## A table of volume per atom, formation energy, maximum zone-centre phonon frequency without LO shift and band gap for crystals of space group C2/m that contain selenium

I calculated the volume per atom, formation energy, maximum zone-centre phonon frequency without LO shift and band gap of 10 crystals of space group C2/m that contain selenium with PBE+D3(BJ), using the unnamed plane-wave code, and the values are collected below.

```
crystal    volume per atom (Å³)  formation energy (eV/atom)  max. phonon at Γ, no LO shift (cm⁻¹)  band gap (eV)
ZrSnSe4                    25.2                       -0.80                                 243.6          0.000
NbSe2Br2                   25.1                       -0.87                                 337.4          0.624
Sn3Se4S2                   24.6                       -0.43                                 291.3          0.634
GaInSe2                    24.5                       -0.47                                 252.5          0.675
Zr3Se4S2                   23.6                       -1.45                                 302.2          0.200
Ga3SeS2                    22.6                       -0.67                                 353.4          1.206
PtSnSe2S2                  22.5                       -0.41                                 316.1          0.240
HfTaSe4                    22.4                       -1.04                                 244.4          0.000
HfPt2Se6                   21.9                       -0.64                                 230.1          0.178
HfPt3Se8                   21.8                       -0.53                                 222.0          0.000
```

As a tendency, I see a larger band gap in the crystals whose maximum zone-centre phonon frequency without LO shift is higher. One exception is PtSnSe2S2: its maximum zone-centre phonon frequency without LO shift is higher than that of GaInSe2 (316.1 cm⁻¹ against 252.5 cm⁻¹), yet its band gap is smaller (0.240 eV against 0.675 eV). HfTaSe4 likewise does not follow the tendency when compared with HfPt2Se6. Its maximum zone-centre phonon frequency without LO shift is higher (244.4 cm⁻¹ versus 230.1 cm⁻¹), but its band gap is smaller (0.000 eV versus 0.178 eV). Averaged over the 3 crystals that contain hafnium, the band gap is 0.059 eV, against 0.511 eV for the rest.